Computed mean nearest-neighbour distance, maximum zone-centre phonon frequency without LO shift, minimum direct gap and c-axis lattice thermal conductivity at 300 K of selected crystals of space group R3m

This table contains 18 crystals of space group R3m together with their mean nearest-neighbour distance, maximum zone-centre phonon frequency without LO shift, minimum direct gap and c-axis lattice thermal conductivity at 300 K, each calculated with r2SCAN as implemented in the unnamed code.

| crystal | mean nearest-neighbour distance (Å) | max. phonon at Γ, no LO shift (cm⁻¹) | minimum direct gap (eV) | c-axis lattice thermal conductivity at 300 K (W/(m K)) |
|---|---|---|---|---|
| Ga3AlN4 | 1.92 | 785 | 2.62 | 87.3 |
| B7Sb2As2P3 | 2.04 | 796 | 1.53 | 53.4 |
| AlGa3P4 | 2.36 | 455 | 2.17 | 41.8 |
| Al2Ga3P5 | 2.36 | 472 | 2.32 | 33.3 |
| AlGaIn2P4 | 2.41 | 444 | 1.34 | 27.3 |
| AlGa4Sb5 | 2.66 | 325 | 0.54 | 26.9 |
| AlIn4P5 | 2.49 | 439 | 1.38 | 23.9 |
| AlGa2In2P5 | 2.40 | 446 | 1.31 | 22.8 |
| MgZn3SeS3 | 2.37 | 358 | 2.62 | 14.5 |
| AlIn4As5 | 2.58 | 359 | 0.42 | 12.9 |
| Ga4In3As7 | 2.49 | 272 | 0.18 | 12.3 |
| AlGa2In2As5 | 2.49 | 365 | 0.36 | 12.1 |
| Zn3CdSeS3 | 2.39 | 310 | 2.00 | 11.2 |
| Zn5Cd2S7 | 2.36 | 346 | 1.96 | 6.5 |
| Zn3HgSeS3 | 2.39 | 302 | 1.46 | 4.0 |
| Zn5Cd2Te7 | 2.67 | 196 | 1.35 | 3.9 |
| GeTe | 2.81 | 158 | 0.86 | 2.0 |
| Cd4HgTe3Se2 | 2.73 | 184 | 0.34 | 1.2 |

A higher maximum zone-centre phonon frequency without LO shift is mostly accompanied by a higher c-axis lattice thermal conductivity at 300 K in this table. Although the maximum zone-centre phonon frequency without LO shift of AlGa2In2As5 (365 cm⁻¹) is higher than that of AlGa4Sb5 (325 cm⁻¹), the c-axis lattice thermal conductivity at 300 K of AlGa2In2As5 (12.1 W/(m K)) is lower than that of AlGa4Sb5 (26.9 W/(m K)). The 3 crystals that contain tellurium have a mean c-axis lattice thermal conductivity at 300 K of 2.4 W/(m K), compared with 26.0 W/(m K) for the others.